For this screening we calculated the maximum atomic spin moment and density of states near the Fermi level of 12 point defects in crystals that contain oxygen using r2SCAN as implemented in VASP, and the results are collected in the table. We took structures that had already been relaxed with PBEsol.

```
crystal     crystal structure                                     defect  max. spin moment of an atom (μB)  DOS within 0.4 eV of the Fermi level (states/eV per atom)
SrRuO3                   Imma                                    16.7% N                              0.34                                                        0.2
HfTiV2O8                 Cmm2  V vacancy (site 2 of 2), cell of 23 atoms                              0.34                                                        0.1
Al2CuO4                spinel                  S-doped, cell of 28 atoms                              0.64                                                        0.3
TiVO4                 P-42_1m         V-on-Ti antisite, cell of 24 atoms                              1.18                                                        0.3
CaNi4O8                  R-3m                 Co-doped, cell of 26 atoms                              1.64                                                        0.4
CrO2                   rutile                                     25% Fe                              2.17                                                        0.3
Nd2NiO4                I4/mmm                                    12.5% N                              2.52                                                        0.5
BaYFeCuO5                P4mm                                      20% N                              3.08                                                        0.2
Li3Fe3TeO8               R-3m                                    12.5% P                              3.18                                                        0.3
VCr2O4                 spinel                O vacancy, cell of 27 atoms                              3.22                                                        0.3
SrFeO2                 P4/mmm                 Ga-doped, cell of 32 atoms                              3.36                                                        0.3
LaFeO3                   Pnma                  S-doped, cell of 40 atoms                              3.89                                                        0.2
```

We see no clear connection between the maximum atomic spin moment and the density of states near the Fermi level across these crystals. The 4 crystals that contain iron have a mean maximum atomic spin moment of 3.38 μB, compared with 1.51 μB for the rest.